Overview of volume per atom and density in crystals that contain nickel

We ran MACE-MPA-0 calculations in MACE 0.3.16 for 12 crystals that contain nickel, and the table shows the resulting volume per atom and density. Mean atomic masses are taken from the formulas and are not part of the calculated output. Calculations of this kind do not show whether all of these crystals can actually be made, and some of them exist only on paper.

| crystal | structure | volume per atom (Å³) | mean atomic mass (u) | density (g/cm³) |
|---|---|---|---|---|
| SrNi2Sb2 | P-4m2 | 22.870 | 90 | 6.5 |
| Mg2Ni | I4/mcm | 17.354 | 36 | 3.4 |
| YNi2 | cubic Laves | 15.510 | 69 | 7.4 |
| YFeNi3Pt | P-6m2 | 14.946 | 86 | 9.6 |
| Ni3Pd3Si2Ge | Pm | 13.211 | 69 | 8.7 |
| Al3NiCuRu | P3m1 | 12.943 | 51 | 6.5 |
| NiSi2 | I4/mcm | 12.639 | 38 | 5.0 |
| AlNiCu | Cm | 12.269 | 50 | 6.7 |
| MnFe3NiPt | P4mm | 12.267 | 79 | 10.7 |
| La2ZnNiO6 | R-3 | 11.968 | 50 | 6.9 |
| CoNiMo2P2 | P-62m | 11.902 | 62 | 8.6 |
| Li2Co3NiO8 | R3m | 9.528 | 27 | 4.7 |

There is a general trend in the table for the mean atomic mass to be higher where the density is higher. The trend does not hold for CoNiMo2P2 and SrNi2Sb2. CoNiMo2P2 has a higher density than SrNi2Sb2 (8.6 g/cm³ and 6.5 g/cm³). Its mean atomic mass of 62 u is still lower than the 90 u of SrNi2Sb2. Why is SrNi2Sb2 less dense than CoNiMo2P2 despite its heavier atoms? Each atom occupies more space (22.870 Å³ against 11.902 Å³), and that outweighs the extra mass.